Calculated bulk modulus, shear modulus and density for a set of crystals that contain nickel

The bulk modulus, shear modulus and density of 15 crystals that contain nickel were determined by PBE calculations in the unnamed code and are presented below.

| crystal | bulk modulus (GPa) | shear modulus (GPa) | density (g/cm³) |
|---|---|---|---|
| CoNiF4 (Cmmm) | 104.78 | 29.35 | 4.562 |
| Ni2AuSn (Heusler) | 147.44 | 26.10 | 12.050 |
| NiCu6Pt (Fm-3m) | 161.50 | 52.38 | 10.657 |
| NiPd2IrGe2 (P2_1/m) | 163.47 | 41.79 | 11.280 |
| ZnNiSn2 (P-3m1) | 72.53 | 33.49 | 7.600 |
| NiPtSn2 (P-3m1) | 117.39 | 46.12 | 10.615 |
| Zn4Ni2PdPt (Pmmm) | 150.87 | 59.11 | 10.581 |
| NiPtW2 (Pmmm) | 274.39 | 95.61 | 17.678 |
| RbK3Ni2O4 (Amm2) | 26.47 | 13.46 | 2.966 |
| Nb2NiWMo4 (P4/nmm) | 226.57 | 84.79 | 10.642 |
| FeCo2Ni (P4/mmm) | 197.69 | 92.92 | 8.685 |
| NaNiO2 (C2/m) | 107.99 | 63.74 | 4.607 |
| LiNi2Sn (Heusler) | 110.48 | 26.36 | 7.440 |
| Ni3HgO4 (Pm-3n) | 179.43 | 62.44 | 8.615 |
| NiRuSiSn (Pmn2_1) | 139.73 | 59.74 | 7.977 |

Among the crystals considered, NiPtW2 has the highest shear modulus (95.61 GPa), while RbK3Ni2O4 has the lowest (13.46 GPa). With some exceptions, the crystals with a higher shear modulus also show a higher bulk modulus. This tendency is not without exceptions. Although NaNiO2 has the higher shear modulus (63.74 GPa against 41.79 GPa for NiPd2IrGe2), its bulk modulus of 107.99 GPa is lower than that of NiPd2IrGe2, 163.47 GPa.

Calculations of this kind do not establish whether all of these crystals can be synthesised, and some of them exist only as hypothetical structures.